Summary of band gaps across crystals of space group Cm

For 8 crystals of space group Cm, the table lists band gaps. These are calculated values, obtained with HSE06 in VASP. For the geometries, I used structures that had been relaxed with r2SCAN beforehand. The mean atomic mass isn't a calculated result, of course: it follows directly from the formula.

| crystal | mean atomic mass (u) | band gap (eV) |
|---|---|---|
| TaNbBiAs | 139.44 | 0.00 |
| GaIn4Sb4P | 104.70 | 0.37 |
| Cu2HgGeTe3S | 101.90 | 0.39 |
| Ga3In2As5 | 81.34 | 0.81 |
| GaCd2AgSeS3 | 72.20 | 1.94 |
| Al3GaIn2As3P3 | 58.17 | 2.12 |
| Ge5SnC6 | 46.16 | 2.17 |
| ScGa3O6 | 35.01 | 4.56 |

Of all the crystals here, ScGa3O6 has the largest band gap (4.56 eV) and TaNbBiAs the smallest (0.00 eV). If you rank the crystals by band gap and then by mean atomic mass, the second list is the first one reversed.